**Mean nearest-neighbour distance, band gap and electron affinity in a set of sheets that contain arsenic**

This table collects calculated mean nearest-neighbour distance, band gap and electron affinity for 6 sheets that contain arsenic, obtained with PBE+D3(BJ) in the unnamed code.

```
crystal          form  mean nearest-neighbour distance (Å)  band gap (eV)  electron affinity (eV)
CaAsTe3      2 layers                               2.6909           0.81                   4.698
As2Se3       3 layers                               2.5322           0.69                   4.440
As2Te3   single layer                               2.7324           0.67                   4.056
GeAsSe       3 layers                               2.4113           1.56                   3.959
AsPS3        2 layers                               2.1690           1.82                   3.886
As2O3    single layer                               1.8112           4.26                   1.808
```

- As a tendency, the mean nearest-neighbour distance decreases as the band gap increases, so crystals with a larger band gap mostly show a smaller mean nearest-neighbour distance.
- The tendency does not hold for CaAsTe3 and As2Se3. Although the band gap of CaAsTe3 is larger (0.81 eV against 0.69 eV), its mean nearest-neighbour distance is larger (2.6909 Å against 2.5322 Å).
- As2O3 has the largest band gap in the table, 4.26 eV, and As2Te3 has the smallest, 0.67 eV.